Maximum zone-centre phonon frequency without LO shift and minimum direct gap across crystals that contain tellurium

Unnamed-code calculations with PBEsol give the maximum zone-centre phonon frequency without LO shift and minimum direct gap of the 10 crystals that contain tellurium listed here. Unlike the other columns, the mean atomic mass is fixed by the formula alone. Calculations of this kind cannot confirm that every crystal here can be made. Some exist only on paper.

```
crystal    structure  max. phonon at Γ, no LO shift (cm⁻¹)  mean atomic mass (u)  minimum direct gap (eV)
HgPb3Te3S       Pmm2                                 219.6                   155                     0.39
Ga2TeS2       I4_1md                                 376.5                    66                     2.11
KNaAl2Te4       I422                                 334.7                    78                     1.49
KAgTe         P4/nmm                                 134.1                    92                     0.73
MgCdTe2          R3m                                 248.3                    98                     1.28
Zn3CdTe4        Pmm2                                 186.3                   102                     1.00
GaAgTe2        I-42d                                 200.0                   108                     0.27
Mg3HgTe3S       Pmm2                                 338.1                    86                     1.07
MgZn2Te3          Cm                                 285.5                    90                     1.27
BeTe3        P-42_1m                                 334.4                    98                     0.63
```

Among these crystals, Ga2TeS2 shows the highest maximum zone-centre phonon frequency without LO shift and KAgTe the lowest, with 376.5 cm⁻¹ and 134.1 cm⁻¹. Mean atomic mass and maximum zone-centre phonon frequency without LO shift tend to move in opposite directions across the table. One departure: HgPb3Te3S exceeds KAgTe in mean atomic mass (155 u against 92 u), while its maximum zone-centre phonon frequency without LO shift of 219.6 cm⁻¹ is higher than the 134.1 cm⁻¹ of KAgTe.